# A look at density, volume per atom and Young's modulus across crystals of space group Pmm2 that contain platinum

Below you'll find the density, volume per atom and Young's modulus of 9 crystals of space group Pmm2 that contain platinum. Everything was calculated in LAMMPS at the EAM level.

```json
[
  {"crystal": "Co6NiPt", "density (g/cm³)": 11.072, "volume per atom (Å³)": 11.39, "Young's modulus (GPa)": 170.7},
  {"crystal": "Co2Ni2PdPt3", "density (g/cm³)": 15.030, "volume per atom (Å³)": 12.80, "Young's modulus (GPa)": 167.9},
  {"crystal": "Co2Ni3Pd2Pt", "density (g/cm³)": 11.726, "volume per atom (Å³)": 12.42, "Young's modulus (GPa)": 157.0},
  {"crystal": "Fe3Co4Ni4Pt", "density (g/cm³)": 10.171, "volume per atom (Å³)": 11.34, "Young's modulus (GPa)": 153.7},
  {"crystal": "Fe3Ni4Pd2Pt3", "density (g/cm³)": 13.226, "volume per atom (Å³)": 12.56, "Young's modulus (GPa)": 145.6},
  {"crystal": "FeCoNiPt", "density (g/cm³)": 13.004, "volume per atom (Å³)": 11.77, "Young's modulus (GPa)": 140.1},
  {"crystal": "Fe2CoCu3Pt2", "density (g/cm³)": 12.978, "volume per atom (Å³)": 12.02, "Young's modulus (GPa)": 124.7},
  {"crystal": "Fe2NiPt", "density (g/cm³)": 12.918, "volume per atom (Å³)": 11.74, "Young's modulus (GPa)": 123.7},
  {"crystal": "CuPtMo2", "density (g/cm³)": 12.363, "volume per atom (Å³)": 15.13, "Young's modulus (GPa)": 57.1}
]
```

There's no obvious trend connecting Young's modulus with volume per atom in these data. The range of Young's modulus runs from 57.1 GPa for CuPtMo2 up to 170.7 GPa for Co6NiPt. Take the 6 crystals that contain cobalt: mean Young's modulus 152.3 GPa. The others: mean Young's modulus 108.8 GPa.